Maximum atomic spin moment, defect formation energy and gap between filled and empty levels across point defects in crystals that contain oxygen, computed values

Each of the 14 point defects in crystals that contain oxygen in the table was calculated with PBEsol in VASP, and the columns give the maximum atomic spin moment, defect formation energy and gap between filled and empty levels that came out.

```
crystal     crystal structure                                      defect  max. spin moment of an atom (μB)  defect formation energy (eV)  gap between filled and empty levels (eV)
HfTi3O8                  C222  Ti vacancy (site 1 of 2), cell of 35 atoms                               0.7                          15.8                                     0.000
Mg3ZnO4                  Pmmm  Mg vacancy (site 1 of 2), cell of 31 atoms                               0.1                           7.9                                     0.000
LiTaO3                    R3c                Ta vacancy, cell of 39 atoms                               0.8                          18.5                                     0.000
Mg5ZnO6                  P31m  Mg vacancy (site 2 of 2), cell of 35 atoms                               0.3                           8.6                                     0.000
MgNiO3                    R-3         Mg-on-Ni antisite, cell of 40 atoms                               0.2                          -1.1                                     0.000
Mn2FeCuO6                  R3                Cu vacancy, cell of 39 atoms                               3.6                           0.5                                     0.000
AlGaCu2O4               P-3m1                Al vacancy, cell of 31 atoms                               0.2                           9.6                                     0.000
MgCo4O8                   R3m  Co vacancy (4-fold site), cell of 25 atoms                               2.7                           3.6                                     0.000
ZrHfTiGeO8                I-4            F interstitial, cell of 25 atoms                               0.2                           1.1                                     0.103
SrSc2ZrO6              Pmc2_1           Sc interstitial, cell of 41 atoms                               0.4                           5.4                                     0.165
Y2SiGeO7                   Cm                Si vacancy, cell of 54 atoms                               0.9                          15.9                                     0.265
SrSb2O6                 P-31m                Sb vacancy, cell of 26 atoms                               0.6                          13.7                                     0.267
Li3VO4                 Pmn2_1                 V vacancy, cell of 31 atoms                               0.4                          12.8                                     0.855
ZrMnO3                    R3c           He interstitial, cell of 41 atoms                               4.3                           1.0                                     1.616
```

For this set of crystals there is no obvious connection between the defect formation energy and the gap between filled and empty levels. The Ta vacancy in LiTaO3 has the highest defect formation energy in the table, at 18.5 eV, and the Mg-on-Ni antisite in MgNiO3 has the lowest defect formation energy, at -1.1 eV. Of the crystals in the table, 3 contain zirconium. Their mean defect formation energy is 2.5 eV, while the others have a mean of 9.6 eV.

We treat the defects as neutral, and the defect energies assume that atoms are exchanged with the pure elements.